# Computed minimum direct gaps across crystals that contain arsenic

This table collects 10 crystals that contain arsenic. Their minimum direct gaps were calculated with GPAW at the HSE06@PBE level. Before these calculations, the crystal structures had been relaxed with PBEsol. Keep in mind that the mean atomic mass comes from the chemical formula, not from the calculations.

| crystal | mean atomic mass (u) | minimum direct gap (eV) |
|---|---|---|
| Ca2ZnAs2 (I4/mmm) | 59.1 | 1.54 |
| Ca2AsI (R-3m) | 70.5 | 2.64 |
| LaZnAgAs2 (P3m1) | 92.4 | 0.67 |
| NaAsF4 (Cmcm) | 29.0 | 6.09 |
| CaInAs (P3m1) | 76.6 | 0.70 |
| AlGa5As6 (Pm) | 68.8 | 1.42 |
| NbAsO5 (P4/nmm) | 35.4 | 5.46 |
| Ca3AsN (Pnma) | 41.8 | 1.91 |
| Ga7As3P4 (Cm) | 59.8 | 2.10 |
| MgBe2As2 (P-3m1) | 38.4 | 3.18 |

As a rule of thumb for this set, the larger the minimum direct gap, the lower the mean atomic mass, with some exceptions. One exception is Ca2AsI. Its minimum direct gap is larger than that of Ca2ZnAs2 (2.64 eV against 1.54 eV), yet its mean atomic mass is higher (70.5 u against 59.1 u). The minimum direct gap spans from 0.67 eV for LaZnAgAs2 up to 6.09 eV for NaAsF4.